Band gap and formation energy across crystals that contain selenium

Below are band gap and formation energy of 10 crystals that contain selenium. The values come from PBEsol calculations run in VASP. Mean atomic mass is not a calculated result. It follows from the formula.

```
crystal     structure  mean atomic mass (u)  band gap (eV)  formation energy (eV/atom)
K6NbPSe8           R3                    62          1.847                     -0.9524
Y3BiSe2O4        Amm2                    70          1.699                     -2.6337
Zn2CdSe3       P6_3mc                    80          0.765                     -0.6052
YSbSe3             Cc                    90          0.253                     -0.9746
Ge2SnSe3           Cm                    83          0.218                     -0.2963
GaGeBiSe4       I-4m2                    95          0.000                     -0.2105
Zn3Hg2Se4S        R3m                    95          0.000                     -0.4636
Hf4TeSe2S5         Cm                    97          0.000                     -1.4219
Au3Se2           P4mm                   150          0.000                      0.2125
Eu4Se3S         Pm-3m                   110          0.000                     -2.1209
```

Averaged over the 3 crystals that contain sulfur, band gap is 0.000 eV. Over the remaining crystals it is 0.683 eV. Crystals with a larger band gap mostly have a lower mean atomic mass. An exception: YSbSe3 has a larger band gap than Ge2SnSe3 (0.253 eV, 0.218 eV), while its mean atomic mass of 90 u is higher than the 83 u of Ge2SnSe3.

Calculated with PBEsol, band gaps usually come out smaller than in experiment.